The lattice parameter a and density of states near the Fermi level given below for 10 crystals of the WC type that contain silver come from calculations with r2SCAN in VASP. The mean atomic mass is not a result of the calculations but follows directly from the formula.

| crystal | mean atomic mass (u) | a (Å) | DOS within 0.2 eV of the Fermi level (states/eV per atom) |
|---|---|---|---|
| AgRu | 104.5 | 2.71 | 1.34 |
| NiAg | 83.3 | 2.71 | 0.99 |
| AgMo | 101.9 | 2.75 | 0.71 |
| CoAg | 83.4 | 2.68 | 0.46 |
| AgPt | 151.5 | 2.78 | 0.38 |
| AgSn | 113.3 | 3.35 | 0.33 |
| CdAg | 110.1 | 3.05 | 0.30 |
| AgAu | 152.4 | 2.90 | 0.27 |
| InAg | 111.3 | 3.21 | 0.27 |
| AlAg | 67.4 | 2.93 | 0.21 |

The density of states near the Fermi level tends to run against the lattice parameter a, being lower for most crystals whose lattice parameter a is larger. A counterexample is AgSn, whose lattice parameter a (3.35 Å) is larger than that of AlAg (2.93 Å) but whose density of states near the Fermi level (0.33 states/eV per atom) is higher than the value for AlAg (0.21 states/eV per atom). At one end of the range sits AgSn, whose lattice parameter a is 3.35 Å, and at the other end sits CoAg, with 2.68 Å.